# Calculated formation energy and volume per atom for crystals that contain hafnium

This table contains calculated values of the formation energy and volume per atom for 8 crystals that contain hafnium. The calculations were made with PET-OMAD-S in UPET. Unlike the other values, the mean atomic mass is obtained from the formula alone.

\begin{tabular}{lrrrr}
\hline
crystal & structure & formation energy (eV/atom) & mean atomic mass (u) & volume per atom (Å³) \\
\hline
HfW5CN5 & P3m1 & -0.253 & 98.3 & 10.51 \\
HfNb & R-3m & 0.218 & 135.7 & 19.67 \\
Hf4ZnAlGa5Ag & P-1 & -0.398 & 105.2 & 16.55 \\
HfNb3 & P-6m2 & 0.291 & 114.3 & 18.81 \\
HfTiMo2Si8 & Pm & -0.459 & 53.6 & 14.30 \\
ZrHf & C2/m & -0.001 & 134.9 & 22.07 \\
Hf2CN & R-3m & -1.557 & 95.7 & 11.81 \\
Hf4InAg & C2/m & -0.152 & 156.1 & 20.80 \\
\hline
\end{tabular}

Crystals with a larger volume per atom tend to have a higher mean atomic mass as well. An exception is HfTiMo2Si8: its volume per atom is larger than that of HfW5CN5 (14.30 Å³ against 10.51 Å³), yet its mean atomic mass is lower (53.6 u against 98.3 u). A volume per atom of 22.07 Å³ is calculated for ZrHf, the largest value in the table. The smallest, 10.51 Å³, belongs to HfW5CN5.